## Computed gap between filled and empty levels and maximum shift of a host atom of some selenium interstitials

Calculations with PBE in GPAW 26.7.0 give the gap between filled and empty levels and maximum shift of a host atom of the 6 selenium interstitials collected in the table.

| crystal | crystal structure | defect | gap between filled and empty levels (eV) | max. shift of a host atom (Å) |
|---|---|---|---|---|
| Ba3Se2S | P-6m2 | Se interstitial, cell of 37 atoms | 1.61 | 1.32 |
| SnPbSeS | R3m | Se interstitial, cell of 29 atoms | 0.16 | 1.21 |
| ZnSe | P6_422 | Se interstitial, cell of 25 atoms | 0.00 | 1.19 |
| Li2Se | antifluorite | Se interstitial, cell of 49 atoms | 2.14 | 1.15 |
| LiGaSe2 | R3m | Se interstitial, cell of 29 atoms | 0.36 | 1.08 |
| NaCuSe | Cmme | Se interstitial, +0.8% biaxial strain in the (110) plane, cell of 25 atoms | 0.56 | 1.01 |

No crystal in the table exceeds the Se interstitial in Li2Se in gap between filled and empty levels, which reaches 2.14 eV there, and none falls below the Se interstitial in ZnSe, at 0.00 eV. Ordering the crystals by gap between filled and empty levels does not bring any evident order to their maximum shift of a host atom.